Calculated bulk modulus and lattice parameter a of 11 crystals of space group I4_1/a are given below. Method: PET-MAD-S 1.6. Program: UPET.

| crystal | bulk modulus (GPa) | a (Å) |
|---|---|---|
| GeSnO4 | 199.85 | 4.812 |
| ZrGeO4 | 220.41 | 4.874 |
| Cu2PtO4 | 129.26 | 5.352 |
| Li4AsH | 27.43 | 5.411 |
| CaWSe4 | 37.97 | 6.514 |
| CaWS4 | 43.78 | 6.242 |
| HfGeO4 | 236.79 | 4.855 |
| Li4PH | 28.02 | 5.371 |
| Cu2PdO4 | 140.47 | 5.354 |
| TiV2H4 | 144.53 | 5.087 |
| BaWS4 | 33.27 | 6.511 |

Bulk modulus: maximum 236.79 GPa (HfGeO4), minimum 27.43 GPa (Li4AsH). As a tendency, lattice parameter a is smaller in crystals whose bulk modulus is higher. CaWSe4 and Li4AsH depart from this. The bulk modulus of CaWSe4 is higher (37.97 GPa against 27.43 GPa), but its lattice parameter a is larger (6.514 Å against 5.411 Å).